Listed below are 10 crystals of four elements with their degree of spin polarisation near the Fermi level and net spin moment per atom. All values were calculated with BLYP in SIESTA. Before these calculations, the structures were relaxed with PBEsol.

| crystal | degree of spin polarisation (%) | net moment per atom (μB) |
|---|---|---|
| ScGaCuO4 (R3m) | 67.5 | 0.12 |
| NbFeCo3Cu3 (P-4m2) | 63.4 | 0.56 |
| Ca2MgNiO6 (P4/mmm) | 32.5 | 0.12 |
| CaZrRu2O6 (R32) | 53.8 | 0.20 |
| MnCo2NiB2 (Cm) | 23.4 | 0.55 |
| ZrHfVSe6 (P3m1) | 35.0 | 0.21 |
| NbCo3Cu3Ru (P-4m2) | 42.3 | 0.45 |
| ZrHfVS6 (P3m1) | 46.8 | 0.18 |
| SrRu2PbO6 (Fm-3m) | 8.9 | 0.34 |
| FeCoNiPd (Pmmm) | 63.2 | 1.38 |

For NbFeCo3Cu3 and MnCo2NiB2, the net spin moment per atom is nearly the same, 0.56 μB against 0.55 μB. Their degrees of spin polarisation near the Fermi level, however, are clearly different, 63.4 % against 23.4 %. When the crystals are compared by net spin moment per atom and by degree of spin polarisation near the Fermi level, no clear connection between the two is found. A mean net spin moment per atom of 0.73 μB is found for the 4 crystals that contain cobalt, compared with 0.20 μB for the rest.